### Selected crystals of space group I4/mcm and their calculated elastic constant C11, elastic constant C33, lattice parameter c and density

Calculations with r2SCAN in VASP provided the elastic constant C11, elastic constant C33, lattice parameter c and density of the 8 crystals of space group I4/mcm collected in the following table.

```
crystal  C11 (GPa)  C33 (GPa)  c (Å)  density (g/cm³)
RuSn2       233.06     217.92   5.77            9.590
Al2Cu       189.05     203.49   4.81            4.524
RuGe2       291.56     295.17   5.54            8.781
Ta2Co       358.77     398.42   4.97           15.200
InTlSe2      43.06      80.32   6.90            6.873
InTlTe2      34.40      59.23   7.28            6.990
InTlS2       50.10     100.21   6.70            6.090
Hf2Co       199.68     242.80   5.51           13.025
```

- Crystals with a higher elastic constant C11 generally have a higher elastic constant C33 as well, although the relation is not strict.
- A counterexample is provided by RuSn2 and Hf2Co. With an elastic constant C11 of 233.06 GPa, RuSn2 exceeds the 199.68 GPa of Hf2Co in this respect, yet its elastic constant C33 is lower: 217.92 GPa, as opposed to 242.80 GPa for Hf2Co.
- The series InTlS2 100.21 GPa, InTlSe2 80.32 GPa, InTlTe2 59.23 GPa, in which one element is exchanged for heavier members of its group, shows an elastic constant C33 that decreases at each step.